### Germanium vacancies in crystals that contain carbon: defect formation energy, maximum shift of a host atom and outward shift of the neighbours

This update covers 9 germanium vacancies in crystals that contain carbon, with the defect formation energy, maximum shift of a host atom and outward shift of the neighbours of each calculated with PET-MAD-S 1.6 in UPET.

| crystal | crystal structure | defect | defect formation energy (eV) | max. shift of a host atom (Å) | mean outward shift of neighbours (Å) |
|---|---|---|---|---|---|
| Si4GeC3 | P-43m | Ge vacancy, cell of 31 atoms | 1.473 | 0.17 | -0.166 |
| Si2GeSnC2 | Cm | Ge vacancy, cell of 35 atoms | 1.106 | 0.40 | -0.210 |
| Ge3C | P3m1 | Ge vacancy (site 5 of 6), cell of 31 atoms | 1.678 | 0.42 | 0.198 |
| Si3GeSnC3 | P3m1 | Ge vacancy, −1.5% biaxial strain in the (0001) plane, cell of 31 atoms | -1.246 | 0.44 | -0.377 |
| Si4Ge2SnC3 | P3m1 | Ge vacancy (4-fold site), cell of 29 atoms | 0.583 | 0.44 | -0.347 |
| SiGe2C | Cm | Ge vacancy (next to 4 Ge), cell of 31 atoms | 0.862 | 0.45 | -0.283 |
| Si3Ge2C | P3m1 | Ge vacancy (site 2 of 2), cell of 23 atoms | 2.392 | 0.47 | -0.392 |
| Ge7C | P-3m1 | Ge vacancy (site 5 of 7), cell of 47 atoms | 1.959 | 0.47 | -0.415 |
| Si7Ge6C | Cm | Ge vacancy (site 2 of 6), cell of 27 atoms | 2.770 | 2.05 | -0.583 |

The Ge vacancy in Ge3C comes out on top for outward shift of the neighbours with 0.198 Å, while the Ge vacancy in Si7Ge6C sits at the bottom with -0.583 Å. As a rough rule here, the larger the maximum shift of a host atom, the smaller the outward shift of the neighbours. The Ge vacancy in SiGe2C and the Ge vacancy in Si3GeSnC3 go against this. The maximum shift of a host atom of the Ge vacancy in SiGe2C is larger (0.45 Å versus 0.44 Å), but its outward shift of the neighbours, -0.283 Å, is larger than the -0.377 Å of the Ge vacancy in Si3GeSnC3.

We treat the defects as neutral, with energies given for exchange of atoms with the pure elements.